The following table holds defect formation energy and gap between filled and empty levels of 8 point defects in crystals that contain gallium, as computed with PBE in Quantum ESPRESSO.

| crystal | crystal structure | defect | defect formation energy (eV) | gap between filled and empty levels (eV) |
|---|---|---|---|---|
| Zn2Al3GaO8 | R-3m | Zn vacancy, cell of 27 atoms | 6.090 | 0.00 |
| Al2Ga3InP6 | Pm | In-on-Al antisite (site 1 of 2), cell of 24 atoms | 0.960 | 1.45 |
| Ga3In5N8 | P-4 | Ga-on-In antisite (site 1 of 4), cell of 32 atoms | −1.005 | 0.11 |
| Al2Ga3InN6 | P3m1 | In-on-Ga antisite (site 2 of 3), cell of 36 atoms | 1.460 | 0.97 |
| ScGaN2 | R-3m | N vacancy, cell of 27 atoms | 3.068 | 0.00 |
| Ga2AsP | P-4m2 | P-on-As antisite, cell of 32 atoms | −0.177 | 0.83 |
| Sc2GaInN4 | Cmmm | N vacancy (next to 1 Ga, 1 In and 4 Sc), cell of 31 atoms | 2.172 | 0.00 |
| AlGaIn2N4 | Cm | N vacancy (site 6 of 8), cell of 31 atoms | 2.575 | 0.00 |

Averaged over the 5 crystals that contain nitrogen, the gap between filled and empty levels is 0.22 eV, against 0.76 eV for the rest. We see a general tendency for a larger gap between filled and empty levels to go with a lower defect formation energy. The In-on-Al antisite in Al2Ga3InP6 and the Ga-on-In antisite in Ga3In5N8 do not fit the tendency. With the larger gap between filled and empty levels (1.45 eV against 0.11 eV), the In-on-Al antisite in Al2Ga3InP6 still has the higher defect formation energy (0.960 eV against −1.005 eV).